The table lists the density of states near the Fermi level and surface energy of 15 films that contain hafnium, as calculated at the PBE level with SIESTA 5.4.2.

| crystal | crystal structure | film | DOS within 0.2 eV of the Fermi level (states/eV per atom) | surface energy (J/m²) |
|---|---|---|---|---|
| Hf2Cd(001) | I4/mmm | 13.7 Å | 1.150 | 2.71 |
| HfTiSi2(010) | Pmc2_1 | 5.1 Å | 1.099 | 2.42 |
| HfCo2Si2(100) | I4/mmm | 5.5 Å | 1.038 | 2.69 |
| ZrHfN(100) | Pmn2_1 | 8.2 Å | 0.754 | 2.39 |
| HfNbO4(101) | P4/mmm | 5.8 Å | 0.705 | 0.92 |
| HfTaN2(11-20) | P-6m2 | 4.6 Å | 0.703 | 2.48 |
| Hf2S(10-10) | P6_3/mmc | 11.7 Å | 0.699 | 2.20 |
| HfNbC2(11-20) | P-6m2 | 6.4 Å | 0.610 | 3.42 |
| HfTi3N4(010) | C2/m | 7.7 Å | 0.542 | 2.81 |
| ZrHf2C3(001) | Immm | 5.0 Å | 0.540 | 3.77 |
| ZrHfN2(11-20) | P-6m2 | 7.9 Å | 0.524 | 2.63 |
| Hf2TiC3(10-10) | P-3m1 | 5.6 Å | 0.502 | 3.84 |
| Hf2TiN3(010) | Immm | 8.9 Å | 0.485 | 1.55 |
| HfTiN2(001) | Pmmn | 18.7 Å | 0.470 | 2.84 |
| HfTiCN(110) | P4/mmm | 6.8 Å | 0.291 | 1.45 |

- The extremes of the density of states near the Fermi level are given by Hf2Cd(001) with 1.150 states/eV per atom at the upper end and by HfTiCN(110) with 0.291 states/eV per atom at the lower end.
- The surface energy and the density of states near the Fermi level appear to be unrelated within this set.
- Averaged over the 4 crystals that contain carbon, the density of states near the Fermi level is 0.486 states/eV per atom. For the remaining crystals, the average is 0.743 states/eV per atom.